**Crystals of space group P3m1: density, minimum optical phonon frequency, mean nearest-neighbour distance and elastic constant C33**

We start from a table of 9 crystals of space group P3m1. For each one it gives the density, minimum optical phonon frequency, mean nearest-neighbour distance and elastic constant C33, as calculated with PET-MAD-S 1.6 in UPET.

```
crystal	density (g/cm³)	min. optical phonon at Γ (cm⁻¹)	mean nearest-neighbour distance (Å)	C33 (GPa)
Hf3Mo3C2N4	11.12	64.5	2.22	561.31
ZrHfVN3	9.26	116.0	2.18	395.33
AlGa2As2P	4.37	59.1	2.41	143.09
MgZnCd2S4	3.96	36.7	2.43	109.85
ZnBe3Hg2Te6	6.29	20.8	2.54	109.42
Mg2Hg4Te3S3	6.25	14.9	2.64	81.40
Ge5Pb3	7.08	18.1	2.59	72.07
CaZnCdSb2	5.61	50.5	2.87	69.08
TaSbC2	7.96	36.0	2.13	49.69
```

In this set, no crystal has an elastic constant C33 above that of Hf3Mo3C2N4 (561.31 GPa), and none has one below that of TaSbC2 (49.69 GPa). As a rule, the minimum optical phonon frequency and the elastic constant C33 rise together here, although the rule need not hold for every pair. Check CaZnCdSb2 and ZnBe3Hg2Te6 for yourself. CaZnCdSb2 has the higher minimum optical phonon frequency (50.5 cm⁻¹, against 20.8 cm⁻¹ for ZnBe3Hg2Te6), yet its elastic constant C33 (69.08 GPa) is lower than that of ZnBe3Hg2Te6 (109.42 GPa).